# Exercise: band gaps for a set of crystals of four elements

Consider the following 8 crystals of four elements. Their band gaps were calculated using FLEUR MaX-R8.1 at the PBE level, and the results are given in the table. All geometries were taken from earlier relaxations with PBEsol. Unlike the other columns, the mean atomic mass needs no calculation beyond the formula itself.

| crystal | structure | mean atomic mass (u) | band gap (eV) |
|---|---|---|---|
| ScAlB2N4 | P3m1 | 18.70 | 2.0 |
| Co2Ni2AsP3 | Pmm2 | 50.39 | 0.0 |
| Cu2Ag3AuSn2 | R3m | 110.64 | 0.0 |
| GeSnSeS | R3m | 75.59 | 0.2 |
| Ba3CaRu2O9 | P-3m1 | 53.21 | 0.0 |
| Na2Zn2SiSe | P4mm | 47.30 | 0.3 |
| YGaInN3 | C2/m | 52.58 | 0.7 |
| ZnInCdPt | P4mm | 121.92 | 0.0 |

The mean atomic mass and the band gap broadly move in opposite directions: the crystals with a higher mean atomic mass are, for the most part, those with a smaller band gap. This does not hold for every pair. Although the mean atomic mass of GeSnSeS (75.59 u) is higher than that of Co2Ni2AsP3 (50.39 u), the band gap of GeSnSeS is larger: 0.2 eV against 0.0 eV.